### Results for crystals of three elements: shear modulus and volume per atom

For 7 crystals of three elements I calculated the shear modulus and volume per atom with MACE-MPA-0, using MACE, and the following table sets out the results. Unlike the other values, the mean atomic mass follows from the chemical formula and not from the calculations.

| crystal | shear modulus (GPa) | mean atomic mass (u) | volume per atom (Å³) |
|---|---|---|---|
| Ag2AuSn (Pm) | 15 | 132.85 | 19.5 |
| MnFe2Pt (P-6m2) | 50 | 90.43 | 12.7 |
| Ta2Co7Mo4 (R3m) | 89 | 89.09 | 13.0 |
| Nb3AlCo8 (C2/m) | 82 | 64.76 | 12.4 |
| Sr3SiO (Imma) | 32 | 61.39 | 25.6 |
| Zn2SeS (R3m) | 29 | 60.45 | 22.0 |
| Nb2Cd2O7 (Fd-3m) | 73 | 47.51 | 13.4 |

Where the volume per atom is larger, the shear modulus is mostly lower. Not every pair fits. For Sr3SiO and Ag2AuSn the volume per atom is 25.6 Å³ and 19.5 Å³, the shear modulus 32 GPa and 15 GPa, so Sr3SiO has the higher shear modulus in spite of its larger volume per atom. If we sort the table by shear modulus, Ag2AuSn comes at one end with 15 GPa and Ta2Co7Mo4 at the other with 89 GPa.